**Calculated minimum direct gaps of crystals of space group P4/mmm**

The table lists the minimum direct gaps of 8 crystals of space group P4/mmm, which we calculate with PBEsol0 in VASP. All structures have already been relaxed with PBE, and we use them as they are. Unlike the other columns, the mean atomic mass follows directly from the formula.

| crystal | minimum direct gap (eV) | mean atomic mass (u) |
|---|---|---|
| ScAlN2 | 2.5 | 25 |
| NaLaTi2O6 | 4.3 | 35 |
| YScN2 | 1.6 | 40 |
| BaSrTi2O6 | 3.9 | 42 |
| ScInN2 | 2.4 | 47 |
| BaSrZr2O6 | 5.5 | 50 |
| Ba2TiSnO6 | 4.8 | 54 |
| BaSrHf2O6 | 5.9 | 68 |

Sorting the rows by minimum direct gap shows that the mean atomic mass mostly grows along with it, so a larger minimum direct gap tends to mean a higher mean atomic mass. NaLaTi2O6 and ScInN2 go against this tendency: NaLaTi2O6 has the larger minimum direct gap (4.3 eV against 2.4 eV), yet its mean atomic mass is lower, 35 u against 47 u.

With one element moving down its group, the minimum direct gap rises each time, as the series BaSrTi2O6 3.9 eV, BaSrZr2O6 5.5 eV, BaSrHf2O6 5.9 eV shows. Averaged over the 5 crystals that contain oxygen, the minimum direct gap is 4.9 eV, against 2.2 eV for the remaining crystals.